**Band gap, electron affinity and ionisation energy calculated for films that contain gallium**

For 9 films that contain gallium, the band gap, electron affinity and ionisation energy were obtained from LDA calculations in CP2K 2026.2 and are collected in the following table. Prior to these calculations, all structures were relaxed at the PBEsol level.

```
crystal,crystal structure,film,band gap (eV),electron affinity (eV),ionisation energy (eV)
AlGa2As3(11-20),P3m1,4.0 Å,1.6,3.8,5.4
GaInN2(11-20),P3m1,6.7 Å,0.9,5.0,5.9
Al2GaAs3(100),I-4m2,8.0 Å,1.1,4.2,5.3
ScAlGaN3(110),I4mm,4.3 Å,1.3,3.2,4.5
GaN(10-10),–,"8 Å, Ga at the surface",1.6,4.4,6.0
Ga2InAsP2(010),Imm2,12.0 Å,0.5,4.6,5.1
AlGaO3(0001),R-3,13.3 Å,3.7,3.3,7.0
GaInS3(11-20),R3c,12.7 Å,1.3,5.3,6.6
Sc2GaInN4(110),P4/mmm,9.0 Å,0.2,4.2,4.4
```

Of all entries, AlGaO3(0001) shows the largest band gap (3.7 eV) and Sc2GaInN4(110) the smallest (0.2 eV). A tendency for the band gap to be larger in crystals whose ionisation energy is higher can be seen in the table. An exception is found for GaInN2(11-20) and ScAlGaN3(110). The ionisation energy of GaInN2(11-20) is higher (5.9 eV against 4.5 eV), yet its band gap is smaller (0.9 eV against 1.3 eV). The mean band gap amounts to 0.7 eV for the 4 crystals that contain indium and to 1.9 eV for the others.